The table lists the density of states near the Fermi level, maximum shift of a host atom and outward shift of the neighbours of 12 point defects in crystals that contain niobium, calculated with rVV10 in the unnamed plane-wave code.

```json
[
  {"crystal": "NbWSe4", "crystal structure": "P-6m2", "defect": "W-on-Se antisite (next to 3 Nb), cell of 24 atoms", "DOS within 0.4 eV of the Fermi level (states/eV per atom)": 0.23, "max. shift of a host atom (Å)": 0.14, "mean outward shift of neighbours (Å)": -0.1},
  {"crystal": "Nb2Sn2SeS7", "crystal structure": "P3m1", "defect": "Nb vacancy (next to 3 S and 3 Se), cell of 35 atoms", "DOS within 0.4 eV of the Fermi level (states/eV per atom)": 0.29, "max. shift of a host atom (Å)": 0.50, "mean outward shift of neighbours (Å)": 0.2},
  {"crystal": "NbW2MoS8", "crystal structure": "P-6m2", "defect": "S-on-W antisite, cell of 36 atoms", "DOS within 0.4 eV of the Fermi level (states/eV per atom)": 0.30, "max. shift of a host atom (Å)": 0.19, "mean outward shift of neighbours (Å)": 0.1},
  {"crystal": "NbMoTe4", "crystal structure": "P-6m2", "defect": "Te vacancy (next to 3 Nb), cell of 23 atoms", "DOS within 0.4 eV of the Fermi level (states/eV per atom)": 0.31, "max. shift of a host atom (Å)": 0.59, "mean outward shift of neighbours (Å)": 0.3},
  {"crystal": "NbVMo2S8", "crystal structure": "P-6m2", "defect": "Nb-on-Mo antisite, cell of 36 atoms", "DOS within 0.4 eV of the Fermi level (states/eV per atom)": 0.41, "max. shift of a host atom (Å)": 0.04, "mean outward shift of neighbours (Å)": 0.0},
  {"crystal": "NbWSeS3", "crystal structure": "Cm", "defect": "S vacancy (site 6 of 6), cell of 23 atoms", "DOS within 0.4 eV of the Fermi level (states/eV per atom)": 0.42, "max. shift of a host atom (Å)": 0.19, "mean outward shift of neighbours (Å)": -0.1},
  {"crystal": "TiNb2PtS8", "crystal structure": "P3m1", "defect": "Nb vacancy (site 1 of 2), cell of 35 atoms", "DOS within 0.4 eV of the Fermi level (states/eV per atom)": 0.44, "max. shift of a host atom (Å)": 0.20, "mean outward shift of neighbours (Å)": -0.1},
  {"crystal": "Zr2HfNbTe8", "crystal structure": "C2/m", "defect": "Te vacancy (site 2 of 4), cell of 23 atoms", "DOS within 0.4 eV of the Fermi level (states/eV per atom)": 0.49, "max. shift of a host atom (Å)": 0.57, "mean outward shift of neighbours (Å)": 0.4},
  {"crystal": "NbW3Se8", "crystal structure": "P-6m2", "defect": "W vacancy (site 2 of 2), cell of 35 atoms", "DOS within 0.4 eV of the Fermi level (states/eV per atom)": 0.50, "max. shift of a host atom (Å)": 0.04, "mean outward shift of neighbours (Å)": 0.0},
  {"crystal": "NbWSe3S", "crystal structure": "Pmm2", "defect": "W vacancy (next to 2 S and 4 Se), cell of 23 atoms", "DOS within 0.4 eV of the Fermi level (states/eV per atom)": 0.52, "max. shift of a host atom (Å)": 0.23, "mean outward shift of neighbours (Å)": 0.1},
  {"crystal": "NbMoS4", "crystal structure": "P-6m2", "defect": "Mo vacancy, cell of 23 atoms", "DOS within 0.4 eV of the Fermi level (states/eV per atom)": 0.56, "max. shift of a host atom (Å)": 0.62, "mean outward shift of neighbours (Å)": 0.1},
  {"crystal": "NbWTeSe3", "crystal structure": "P3m1", "defect": "W-on-Se antisite (site 1 of 3), cell of 24 atoms", "DOS within 0.4 eV of the Fermi level (states/eV per atom)": 0.64, "max. shift of a host atom (Å)": 0.17, "mean outward shift of neighbours (Å)": -0.2}
]
```

On the whole, a larger outward shift of the neighbours goes with a larger maximum shift of a host atom. The tendency does not hold for the Nb-on-Mo antisite in NbVMo2S8 and the S vacancy in NbWSeS3. Although the Nb-on-Mo antisite in NbVMo2S8 has a larger outward shift of the neighbours (0.0 Å, compared with -0.1 Å), its maximum shift of a host atom is smaller: 0.04 Å against 0.19 Å. The 6 crystals that contain tungsten have a mean maximum shift of a host atom of 0.16 Å, the others one of 0.42 Å.